We calculate volume per atom and density for 8 crystals of space group P-4m2 that contain nitrogen with SevenNet-l3i5, running SevenNet, and list the results below.

| crystal | volume per atom (Å³) | density (g/cm³) |
|---|---|---|
| ZrHfN2F2 | 11.46 | 8.108 |
| La2I2NCl | 29.17 | 5.512 |
| KCuMoN2 | 16.58 | 4.538 |
| Y2I2NCl | 26.19 | 5.084 |
| LiCuPbN2 | 13.58 | 7.474 |
| HfSnN2F2 | 12.00 | 8.374 |
| RbScCuN2 | 19.15 | 3.850 |
| YGaN2 | 15.03 | 5.155 |

La2I2NCl has the largest volume per atom in the table, at 29.17 Å³, and ZrHfN2F2 the smallest, at 11.46 Å³. The table shows the volume per atom mostly running against the density: higher density, smaller volume per atom. La2I2NCl and KCuMoN2 do not fit the tendency. With the higher density (5.512 g/cm³ against 4.538 g/cm³), La2I2NCl still has the larger volume per atom (29.17 Å³ against 16.58 Å³). The comparison of La2I2NCl and KCuMoN2 follows from the atomic masses. The atoms of La2I2NCl average 96.85 u, those of KCuMoN2 only 45.32 u. With density given by mean atomic mass over volume per atom, La2I2NCl ends up denser even though its volume per atom is larger.